## Table of band gap, ionisation energy and electron affinity for sheets that contain aluminium

All entries in the table come from HSE06@PBE calculations in GPAW 26.7.0 and give the band gap, ionisation energy and electron affinity of 6 sheets that contain aluminium. Lattice parameters and atomic positions were fixed at the values from an r2SCAN+D3(BJ) relaxation.

| crystal | form | band gap (eV) | ionisation energy (eV) | electron affinity (eV) |
|---|---|---|---|---|
| AlGaTe2 | 2 layers | 1.98 | 5.5 | 3.54 |
| AlSe | 3 layers | 2.07 | 5.3 | 3.26 |
| AlTe | 2 layers | 2.33 | 5.3 | 2.97 |
| AlHO2 | single layer | 5.88 | 6.9 | 1.06 |
| AlCl3 | 3 layers | 6.78 | 8.8 | 1.99 |
| AlClO | 3 layers | 7.46 | 8.9 | 1.41 |

AlClO has the largest band gap (7.46 eV) and AlGaTe2 the smallest band gap (1.98 eV). Across the table, a larger band gap generally occurs with a smaller electron affinity. Compared with AlHO2, AlCl3 has a larger band gap (6.78 eV versus 5.88 eV) and yet a larger electron affinity (1.99 eV versus 1.06 eV).